Elastic constant C12, estimated Vickers hardness and elastic constant C33 across crystals that contain silicon

Below are elastic constant C12, estimated Vickers hardness and elastic constant C33 of 7 crystals that contain silicon, calculated with PET-MAD-S 1.6 using UPET 0.3.1.

| crystal | structure | C12 (GPa) | estimated Vickers hardness (GPa) | C33 (GPa) |
|---|---|---|---|---|
| GeSiC2 | I-42d | 119.7 | 24.9 | 343.5 |
| Si7Ge | I-42m | 58.6 | 8.2 | 137.7 |
| Si3Ge | P3m1 | 53.4 | 8.1 | 189.5 |
| Si7Ge3 | R3m | 49.1 | 7.7 | 166.2 |
| Si9Sn | R3m | 48.1 | 7.3 | 169.2 |
| Si3Ge | P-4m2 | 31.7 | 7.9 | 132.6 |
| SiGe | I-4m2 | 30.5 | 7.2 | 122.4 |

Crystals with a higher estimated Vickers hardness mostly have a higher elastic constant C12 too. Compare Si3Ge (P-4m2) and Si7Ge3: the estimated Vickers hardness of Si3Ge (P-4m2) is higher (7.9 GPa against 7.7 GPa), while its elastic constant C12 is lower (31.7 GPa against 49.1 GPa). The estimated Vickers hardness ranges from 7.2 GPa for SiGe to 24.9 GPa for GeSiC2.